# Calculated values of density, formation energy and mean nearest-neighbour distance for crystals that contain oxygen

For 15 crystals that contain oxygen, I calculated the density, formation energy and mean nearest-neighbour distance with SevenNet-l3i5 as implemented in SevenNet 0.13.0. The results are collected in the following table. Unlike the other columns, the mean atomic mass was not calculated but obtained from the formula.

| crystal | structure | mean atomic mass (u) | density (g/cm³) | formation energy (eV/atom) | mean nearest-neighbour distance (Å) |
|---|---|---|---|---|---|
| CdCu2SiO4 | P-3m1 | 41.4 | 5.63 | −0.844 | 1.9141 |
| HfSn3O8 | P2/m | 55.2 | 7.24 | −2.116 | 2.0919 |
| BaZrPb2O7 | Imma | 68.6 | 7.56 | −1.814 | 2.2186 |
| InCuC2O6 | R-3 | 29.8 | 4.62 | −1.235 | 1.4850 |
| CaHf2O5 | Cmcm | 59.6 | 6.73 | −3.441 | 2.0601 |
| Gd2O3 | P-4m2 | 72.5 | 7.24 | −3.267 | 2.3174 |
| Mg2ScPO2 | I4/mmm | 26.1 | 3.16 | −2.124 | 2.1677 |
| Ag3NO4 | P-43n | 50.2 | 6.37 | 0.040 | 1.7788 |
| TiZnO3 | R3c | 32.2 | 5.03 | −2.358 | 1.9063 |
| HfSiO4 | P4/nbm | 45.1 | 7.63 | −3.049 | 1.7695 |
| ZnSiO3 | Pbcm | 28.3 | 3.25 | −2.239 | 1.7016 |
| HfCu4SnO8 | P2/m | 48.5 | 6.79 | −1.265 | 1.9498 |
| Ba2SnO4 | I4/mmm | 65.3 | 6.33 | −2.344 | 2.2637 |
| Sr2HfTiO6 | Pmm2 | 49.8 | 6.16 | −3.245 | 2.1049 |
| LaLu2YO6 | P4/mmm | 67.4 | 7.49 | −3.059 | 2.2755 |

Crystals with a higher density tend to have a higher mean atomic mass as well, although the trend is not without exceptions. For HfSiO4 and Ba2SnO4, the trend is reversed: HfSiO4 has the higher density of the two (7.63 g/cm³ and 6.33 g/cm³), but the mean atomic mass of HfSiO4 (45.1 u) is lower than that of Ba2SnO4 (65.3 u). Although the atoms of Ba2SnO4 are heavier on average, it is the less dense of the two because they take up more room: 17.13 Å³ per atom against 9.82 Å³ for HfSiO4. The density of BaZrPb2O7 (7.56 g/cm³) is close to that of HfSiO4 (7.63 g/cm³), whereas the mean atomic mass is 68.6 u for BaZrPb2O7 and 45.1 u for HfSiO4.